Density of states near the Fermi level and distance to the site's neighbours of antimony-doped crystals

The following table brings together 14 antimony-doped crystals, with density of states near the Fermi level and distance to the site's neighbours for each, as calculated with PBEsol in the unnamed program.

| crystal | crystal structure | defect | DOS within 0.4 eV of the Fermi level (states/eV per atom) | mean distance to neighbours (Å) |
|---|---|---|---|---|
| TaC | rock salt | Sb-doped, cell of 54 atoms | 0.3 | 2.234 |
| BaRu2As2 | I4/mmm | Sb-doped, cell of 25 atoms | 0.4 | 2.559 |
| VSe2 | – | Sb-doped, sheet, cell of 36 atoms | 0.6 | 2.607 |
| Mn2Ge | P6_3/mmc | Sb-doped, cell of 36 atoms | 1.0 | 2.642 |
| Ti6SiGe2 | P-62m | Sb-doped, cell of 54 atoms | 0.7 | 2.672 |
| TaMo3Se8 | – | Sb-doped, sheet, cell of 36 atoms | 0.3 | 2.692 |
| Pd2Si | P-62m | Sb-doped, cell of 27 atoms | 0.2 | 2.699 |
| V3Ge | Pm-3n | Sb-doped, cell of 32 atoms | 1.2 | 2.709 |
| Si3Sn2 | R-3m | Sb-doped, cell of 30 atoms | 0.2 | 2.717 |
| SiGe4Sn5 | R3m | Sb-doped, cell of 30 atoms | 0.2 | 2.818 |
| RhGe | P2_13 | Sb-doped, cell of 32 atoms | 0.3 | 2.861 |
| Ti2SiGe | C2/m | Sb-doped, cell of 28 atoms | 0.7 | 2.910 |
| Ag3BiTe4 | C2/m | Sb-doped, cell of 24 atoms | 0.4 | 2.959 |
| Ta5Te2 | – | Sb-doped, sheet, cell of 28 atoms | 0.6 | 3.102 |

Of all the crystals listed, Sb-doped Ta5Te2 has the largest distance to the site's neighbours, namely 3.102 Å, and Sb-doped TaC the smallest, namely 2.234 Å. The density of states near the Fermi level and the distance to the site's neighbours show no clear connection in this table.